## Calculated density of states near the Fermi level and net spin moment per atom of crystals that contain iron

In what follows, 15 crystals that contain iron are compared by their density of states near the Fermi level and net spin moment per atom, all calculated with PBEsol in VASP.

```
crystal             DOS within 0.2 eV of the Fermi level (states/eV per atom)  net moment per atom (μB)
Fe4Te3S (Pmm2)                                                           0.74                     0.610
MnFeCo2Pt4 (Pmm2)                                                        0.90                     1.372
FeCu7 (Fm-3m)                                                            0.90                     0.311
NbFe3 (Cu3Au type)                                                       1.08                     0.706
MnAl2FePt4 (R-3m)                                                        0.78                     0.922
MnFe2Co2 (C2/m)                                                          1.06                     2.071
MnFe3Co2 (P4/mmm)                                                        0.98                     1.985
Li2FeTe2 (P-4m2)                                                         0.89                     0.787
Fe6CoPt (R-3m)                                                           0.66                     2.256
Fe3Sb (Cu3Au type)                                                       1.19                     1.739
Fe2NiPd (P4/mmm)                                                         0.62                     1.620
Fe2Co3Pd3 (P-4m2)                                                        0.74                     1.475
FeCoNi6 (Fm-3m)                                                          1.21                     1.011
MnFe2NiB4 (Pm)                                                           0.46                     0.397
MnFe4Co3 (Pm)                                                            0.95                     2.156
```

Within this set, knowing the net spin moment per atom gives no clear indication of the density of states near the Fermi level. Of the crystals listed, FeCoNi6 has the highest density of states near the Fermi level, 1.21 states/eV per atom, and MnFe2NiB4 the lowest, 0.46 states/eV per atom.

Calculations of this kind do not show whether all of these crystals can be made, and some of them exist only on paper.